# Computed work function, density of states near the Fermi level and surface energy of films that contain aluminium

This table gives the work function, density of states near the Fermi level and surface energy of 8 films that contain aluminium. The values come from PBE calculations run in VASP.

```json
[
  {"crystal": "Al6CoNi3Ru2(010)", "crystal structure": "Cmmm", "film": "6.2 Å", "work function (eV)": 4.82, "DOS within 0.2 eV of the Fermi level (states/eV per atom)": 0.54, "surface energy (J/m²)": 1.821},
  {"crystal": "Al5Ni3Cu2(110)", "crystal structure": "P4/mmm", "film": "8.3 Å", "work function (eV)": 4.66, "DOS within 0.2 eV of the Fermi level (states/eV per atom)": 0.40, "surface energy (J/m²)": 1.346},
  {"crystal": "Al5W(10-10)", "crystal structure": "P6_322", "film": "4.3 Å", "work function (eV)": 4.49, "DOS within 0.2 eV of the Fermi level (states/eV per atom)": 0.70, "surface energy (J/m²)": 1.917},
  {"crystal": "MnAl2Cu(110)", "crystal structure": "P4/mmm", "film": "4.0 Å", "work function (eV)": 4.44, "DOS within 0.2 eV of the Fermi level (states/eV per atom)": 0.52, "surface energy (J/m²)": 1.453},
  {"crystal": "Nb3Al8(110)", "crystal structure": "C2/m", "film": "10.6 Å", "work function (eV)": 4.20, "DOS within 0.2 eV of the Fermi level (states/eV per atom)": 0.57, "surface energy (J/m²)": 1.838},
  {"crystal": "AlWMo2N4(010)", "crystal structure": "Cm", "film": "7.7 Å", "work function (eV)": 4.07, "DOS within 0.2 eV of the Fermi level (states/eV per atom)": 0.43, "surface energy (J/m²)": 1.251},
  {"crystal": "CaAl2GaAs(11-20)", "crystal structure": "P3m1", "film": "6.3 Å", "work function (eV)": 3.96, "DOS within 0.2 eV of the Fermi level (states/eV per atom)": 0.41, "surface energy (J/m²)": 0.680},
  {"crystal": "SrAlGe(11-20)", "crystal structure": "P-6m2", "film": "4.3 Å", "work function (eV)": 3.42, "DOS within 0.2 eV of the Fermi level (states/eV per atom)": 0.99, "surface energy (J/m²)": 0.809}
]
```

Al6CoNi3Ru2(010) has the largest work function, with 4.82 eV. SrAlGe(11-20) has the smallest, with 3.42 eV. The surface energy and the work function tend to rise together. Where the surface energy is higher, the work function is mostly larger too. Nb3Al8(110) and Al5Ni3Cu2(110) form an exception. The surface energy of Nb3Al8(110) is 1.838 J/m², against 1.346 J/m² for Al5Ni3Cu2(110). The work function of Nb3Al8(110) is 4.20 eV, which is smaller than the 4.66 eV of Al5Ni3Cu2(110). The comparison of Al5W(10-10) with Al6CoNi3Ru2(010) gives another counterexample. For surface energy, the values are 1.917 J/m² for Al5W(10-10) and 1.821 J/m² for Al6CoNi3Ru2(010), so the surface energy of Al5W(10-10) is higher. For work function, the values are 4.49 eV for Al5W(10-10) and 4.82 eV for Al6CoNi3Ru2(010), so the work function of Al5W(10-10) is smaller.